### Selected crystals that contain tantalum: calculated volume per atom, elastic constant C11 and shear modulus

The table lists the volume per atom, elastic constant C11 and shear modulus of 8 crystals that contain tantalum, calculated with PBEsol in VASP.

```
crystal     structure  volume per atom (Å³)  C11 (GPa)  shear modulus (GPa)
LiTaO3            R-3                 11.13        231                   38
TaS4           P4/mcc                 18.19        177                   56
Li2TaCo3O8       R-3m                  9.52        253                   64
Ta6SiGe          Pm-3                 16.55        363                   73
Ta3In          P4/mmm                 18.38        256                   80
TaRuW2          F-43m                 15.58        457                  124
TaAl2Ru3       P4/mmm                 14.03        431                  124
Ta2Re3           R-3m                 15.69        528                  151
```

The shear modulus is highest for Ta2Re3 and lowest for LiTaO3, at 151 GPa and 38 GPa respectively. A higher shear modulus mostly goes with a higher elastic constant C11 in these crystals. Counter to this, TaS4 combines a higher shear modulus than LiTaO3 (56 GPa against 38 GPa) with a lower elastic constant C11 (177 GPa against 231 GPa).